**Computed electron affinity and band gap for films with (010) faces**

Listed below are 9 films with (010) faces together with their electron affinity and band gap. These values were obtained from r2SCAN calculations in VASP 6.6.1.

```
crystal,crystal structure,film,electron affinity (eV),band gap (eV)
CaH2(010),Pnma,7.1 Å,1.1,3.69
SiGe(010),Cm,"5.9 Å, H-capped",3.2,1.66
Al2InSb3(010),Imm2,13.5 Å,4.1,0.87
Al3AsP2(010),Imm2,11.8 Å,4.3,1.42
NaNO2(010),Imm2,13.6 Å,4.3,2.25
Al4SbAs3(010),Cm,10.3 Å,4.4,1.02
SnSiO4(010),P2_12_12,4.9 Å,4.8,3.66
HfSiO4(010),Cmmm,9.8 Å,5.4,1.66
TiGeO4(010),Cmmm,13.0 Å,6.4,1.75
```

The band gap ranges from 0.87 eV for Al2InSb3(010) to 3.69 eV for CaH2(010). The values of electron affinity do not follow those of band gap in any recognizable pattern here. Despite closely similar values of band gap (3.69 eV for CaH2(010), 3.66 eV for SnSiO4(010)), the electron affinity is 1.1 eV for CaH2(010) and 4.8 eV for SnSiO4(010).